Computed elastic constant C11 and minimum optical phonon frequency in a set of crystals of space group P6/mmm

The table below lists elastic constant C11 and minimum optical phonon frequency for 9 crystals of space group P6/mmm, calculated with PET-OMat-S in UPET 0.3.1.

| crystal | C11 (GPa) | min. optical phonon at Γ (cm⁻¹) |
|---|---|---|
| RbLi4La | 19.6 | 39.9 |
| NaIn2 | 40.6 | −41.7 |
| LaNi3Pb2 | 117.4 | −69.0 |
| EuCo3Ag2 | 163.7 | 20.0 |
| CaHfCu10 | 173.6 | 28.3 |
| GdPt5 | 265.2 | 22.2 |
| TiFe6Si6 | 273.4 | 141.0 |
| HfFe6Si6 | 275.3 | 108.5 |
| ZrFe6Si6 | 282.5 | 134.4 |

Among these crystals the minimum optical phonon frequency is highest for TiFe6Si6 (141.0 cm⁻¹) and lowest for LaNi3Pb2 (−69.0 cm⁻¹). A higher minimum optical phonon frequency mostly goes together with a higher elastic constant C11 in this table. An exception is found in RbLi4La and EuCo3Ag2: the minimum optical phonon frequency of RbLi4La is higher (39.9 cm⁻¹ against 20.0 cm⁻¹), but its elastic constant C11 of 19.6 GPa is lower than the 163.7 GPa of EuCo3Ag2. The minimum optical phonon frequency drops at each step of the series TiFe6Si6 141.0 cm⁻¹, ZrFe6Si6 134.4 cm⁻¹, HfFe6Si6 108.5 cm⁻¹, in which one element descends its group. The 3 crystals that contain iron have a mean minimum optical phonon frequency of 128.0 cm⁻¹. The others have a mean of −0.1 cm⁻¹.

A remark on the table that follows: imaginary phonon frequencies are recorded as negative numbers. Their presence means that the structure is unstable in the form considered.